For 7 crystals that contain tellurium, the formation energy and maximum atomic spin moment were calculated with PBEsol, using GPAW, and are collected in the table.

```
crystal            formation energy (eV/atom)  max. spin moment of an atom (μB)
NaLiMn3Te4 (Cm)                       -0.1884                              4.14
MnPb2TeSe2 (P3m1)                     -0.3167                              4.12
Li2Mn3Te4 (Cm)                        -0.1918                              4.06
MnZnTe2 (Pmmm)                        -0.0538                              3.82
ZnCrTe2 (Pmmm)                         0.0143                              3.20
CrNiTe2 (P-3m1)                       -0.0994                              2.62
TiZnCu2Te4 (Aem2)                     -0.2049                              0.18
```

ZnCrTe2 shows the highest formation energy of the table and MnPb2TeSe2 the lowest. In these data, the formation energy gives no clear indication of the maximum atomic spin moment.